### Calculated mean nearest-neighbour distance and surface energy across films that contain germanium

Using MACE-MPA-0+D3(BJ) in MACE 0.3.16, we calculated the mean nearest-neighbour distance and surface energy of 10 films that contain germanium, and the results are listed below.

```
crystal        crystal structure    film  mean nearest-neighbour distance (Å)  surface energy (J/m²)
SiGeO4(001)               P2_1/c   9.3 Å                               1.7429                    2.0
SiGeN2O(001)                P2_1   4.8 Å                               1.7103                    1.6
GeO2(001)               P4_12_12  10.8 Å                               1.7385                    1.5
Mg2Ge3O8(100)               C2/m   9.7 Å                               1.9070                    1.2
ThGeO4(001)               I4_1/a  11.5 Å                               1.8769                    1.1
Mg4SiGe(101)              P4/mmm   7.2 Å                               2.6745                    0.9
Li2GeO3(100)              Cmc2_1  14.4 Å                               1.8101                    0.9
Ga2GeS(110)                I-42d   4.0 Å                               2.3685                    0.6
MgGeO3(100)                 C2/m  12.4 Å                               1.8232                    0.6
Cs2GeI6(111)               Fm-3m  19.6 Å                               3.0666                    0.1
```

The largest mean nearest-neighbour distance in the table belongs to Cs2GeI6(111) (3.0666 Å). The smallest mean nearest-neighbour distance belongs to SiGeN2O(001) (1.7103 Å). There is a general tendency for the mean nearest-neighbour distance to be smaller in crystals whose surface energy is higher. Exceptions exist. For Mg2Ge3O8(100), the surface energy is 1.2 J/m² and the mean nearest-neighbour distance 1.9070 Å, for Li2GeO3(100) they are 0.9 J/m² and 1.8101 Å, so the surface energy of Mg2Ge3O8(100) is higher while its mean nearest-neighbour distance is larger.